The following 12 sheets that contain oxygen were calculated with MACE-MPA-0+D3(BJ) in MACE 0.3.16. The table gives their mean nearest-neighbour distance and layer spacing.

\begin{tabular}{lrrr}
\hline
crystal & form & mean nearest-neighbour distance (Å) & layer spacing (Å) \\
\hline
SbPO4 & 2 layers & 1.63 & 5.1856 \\
VAsO5 & 2 layers & 1.73 & 5.1453 \\
TaVO5 & 2 layers & 1.81 & 7.0372 \\
Ti2CO2 & 3 layers & 1.91 & 5.3461 \\
PtO2 & parallel, O over O & 2.05 & 4.7706 \\
MgPbO2 & 4 layers & 2.10 & 4.2228 \\
Li4I2O & 2 layers & 2.22 & 7.5539 \\
CdBiClO2 & 2 layers & 2.25 & 5.9204 \\
CeSO & 2 layers & 2.46 & 13.5523 \\
Bi2S2O & 2 layers & 2.50 & 13.6993 \\
LaBiS2O & 2 layers & 2.51 & 13.7711 \\
BiBrO & 3 layers & 2.62 & 7.9522 \\
\hline
\end{tabular}

- The mean nearest-neighbour distance mostly increases along with the layer spacing, with some exceptions.
- The tendency does not hold for SbPO4 and MgPbO2. Although SbPO4 has a larger layer spacing (5.1856 Å against 4.2228 Å), its mean nearest-neighbour distance is smaller (1.63 Å against 2.10 Å).
- A further case concerns TaVO5 and PtO2. Here TaVO5 has the larger layer spacing, 7.0372 Å against 4.7706 Å for PtO2, and its mean nearest-neighbour distance (1.81 Å) is still smaller than that of PtO2 (2.05 Å).
- At 2.62 Å, the mean nearest-neighbour distance of BiBrO is the largest in the set. The mean nearest-neighbour distance of SbPO4, 1.63 Å, is the smallest.